This table holds density and mean nearest-neighbour distance of 10 crystals that contain tellurium. None of it is measured. I calculated everything with Stillinger-Weber in LAMMPS 22 Jul 2025. The mean atomic mass is not a calculated result. It follows from the formula.

<table>
<tr><th>crystal</th><th>structure</th><th>mean atomic mass (u)</th><th>density (g/cm³)</th><th>mean nearest-neighbour distance (Å)</th></tr>
<tr><td>ZnCd4TeS4</td><td>I-4m2</td><td>77.09</td><td>5.1</td><td>2.5097</td></tr>
<tr><td>Zn2Cd3Te2S3</td><td>Cm</td><td>81.94</td><td>5.2</td><td>2.4884</td></tr>
<tr><td>Cd3Te2S</td><td>I-4m2</td><td>104.08</td><td>5.6</td><td>2.6841</td></tr>
<tr><td>ZnCdTeSe</td><td>Ima2</td><td>96.09</td><td>5.7</td><td>2.5701</td></tr>
<tr><td>Zn3CdTe4</td><td>Pmm2</td><td>102.37</td><td>5.7</td><td>2.6623</td></tr>
<tr><td>Cd5Te3Se2</td><td>R3m</td><td>110.28</td><td>5.8</td><td>2.6912</td></tr>
<tr><td>CdTe</td><td>P3_221</td><td>120.00</td><td>6.2</td><td>2.8912</td></tr>
<tr><td>ZnHgTeSe</td><td>R3m</td><td>118.14</td><td>7.1</td><td>2.5920</td></tr>
<tr><td>Hg2TeS</td><td>Cm</td><td>140.21</td><td>8.0</td><td>2.6024</td></tr>
<tr><td>Hg7Te5SeS</td><td>Cm</td><td>153.80</td><td>8.1</td><td>2.6872</td></tr>
</table>

CdTe has the largest mean nearest-neighbour distance in the table, 2.8912 Å. Zn2Cd3Te2S3 has the smallest, 2.4884 Å. The mean nearest-neighbour distance and the mean atomic mass tend to rise together in this table. One exception: Cd5Te3Se2 has a larger mean nearest-neighbour distance than Hg2TeS, 2.6912 Å against 2.6024 Å, but its mean atomic mass is lower, 110.28 u against 140.21 u. I also find Cd3Te2S and ZnHgTeSe out of line. With 2.6841 Å for Cd3Te2S and 2.5920 Å for ZnHgTeSe, Cd3Te2S has the larger mean nearest-neighbour distance. Its mean atomic mass, 104.08 u, is still lower than that of ZnHgTeSe, 118.14 u. Cd5Te3Se2 and Hg7Te5SeS have nearly the same mean nearest-neighbour distance, 2.6912 Å and 2.6872 Å, but clearly different mean atomic masses: 110.28 u and 153.80 u.